For 9 crystals of space group P4/mmm that contain fluorine I calculated the density, formation energy and minimum direct gap with PBE, using VASP 6.6.1, and the following table sets out the results. The mean atomic mass is taken from the formula, so it is not a calculated result like the rest of the table.

```
crystal   density (g/cm³)  formation energy (eV/atom)  mean atomic mass (u)  minimum direct gap (eV)
Hf2SeSF4              5.3                     -2.7525                    68                    1.293
BaSrF4                4.5                     -3.8875                    50                    6.548
CsRbF2                4.0                     -2.6425                    64                    5.172
SrMgF4                3.8                     -3.5543                    31                    5.791
InHF2                 3.8                     -1.5590                    38                    2.041
GaHF2                 3.5                     -1.6151                    27                    1.695
NaSnBr2F              3.3                     -1.4449                    64                    0.637
Al2InF9               3.3                     -3.0748                    28                    4.720
ScHF2                 2.2                     -2.7076                    21                    2.973
```

On the whole, crystals with a higher density also have a higher mean atomic mass, though the rule is not strict. Compare SrMgF4 and NaSnBr2F. The density is 3.8 g/cm³ for SrMgF4 and 3.3 g/cm³ for NaSnBr2F, the mean atomic mass 31 u and 64 u. Here the crystal with the higher density has the lower mean atomic mass, contrary to the trend. For NaSnBr2F the mean atomic mass is larger than for SrMgF4, yet the density is lower. I attribute this to the larger volume per atom of NaSnBr2F: 32.0 Å³, compared with 13.5 Å³. At one end of the range in density stands Hf2SeSF4 with 5.3 g/cm³, at the other ScHF2 with 2.2 g/cm³. Splitting the table into the 3 crystals that contain hydrogen and the rest, I find mean values of density of 3.2 g/cm³ and 4.0 g/cm³.